## Calculated band gap, mean nearest-neighbour distance, formation energy and density for crystals that contain strontium

The values of band gap, mean nearest-neighbour distance, formation energy and density shown here for 11 crystals that contain strontium were obtained from calculations with r2SCAN, run in VASP 6.6.1.

| crystal | structure | band gap (eV) | mean nearest-neighbour distance (Å) | formation energy (eV/atom) | density (g/cm³) |
|---|---|---|---|---|---|
| Sr3Sc2HfO9 | P-3m1 | 0.00 | 2.214 | -3.2646 | 5.370 |
| Ba2SrSn3O9 | P-3m1 | 1.74 | 2.222 | -2.4926 | 6.861 |
| Sr4Nb2O9 | P-3m1 | 3.51 | 2.124 | -3.1710 | 4.898 |
| BaSrO2 | P4/mmm | 2.60 | 2.699 | -2.8117 | 5.416 |
| Sr2ZrNbO6 | P4/mmm | 0.00 | 2.202 | -3.3474 | 5.503 |
| SrSn2 | P6/mmm | 0.00 | 3.160 | -0.4703 | 5.431 |
| KSrNbWO6 | F-43m | 0.00 | 2.145 | -2.7675 | 6.535 |
| CsSr2AsCl2 | P-6m2 | 0.71 | 3.209 | -1.9449 | 3.643 |
| Sr2PbO3 | Immm | 0.00 | 2.321 | -2.1857 | 6.790 |
| BaSrTi2O6 | P4/mmm | 2.18 | 2.130 | -3.4564 | 5.587 |
| Sr2ZrTiO6 | Pmm2 | 2.86 | 2.095 | -3.5291 | 5.124 |

Among these crystals, CsSr2AsCl2 has the largest mean nearest-neighbour distance, 3.209 Å, and Sr2ZrTiO6 has the smallest, 2.095 Å. Crystals with a larger mean nearest-neighbour distance tend to have a higher formation energy as well, though not in every case. The tendency does not hold for Sr3Sc2HfO9 and KSrNbWO6. Although the mean nearest-neighbour distance of Sr3Sc2HfO9 is larger (2.214 Å compared with 2.145 Å), its formation energy of -3.2646 eV/atom is lower than the -2.7675 eV/atom of KSrNbWO6.